## Calculated density and volume per atom for crystals with the fcc structure

Below are calculated values of the density and volume per atom for 6 crystals with the fcc structure. The method throughout was RPBE, run in ABACUS 3.10.1.

```
crystal  density (g/cm³)  volume per atom (Å³)
Ni                  9.15                  10.7
Cu                  8.48                  12.4
Ir                 21.77                  14.7
Pt                 20.41                  15.9
Al                  2.67                  16.8
Pb                 10.30                  33.4
```

The volume per atom is largest for Pb (33.4 Å³) and smallest for Ni (10.7 Å³). Density and volume per atom do not appear to be connected in any clear way across these crystals. Density is the mean atomic mass divided by the volume per atom. With mass in u and volume in Å³, multiplying by 1.6605 gives g/cm³.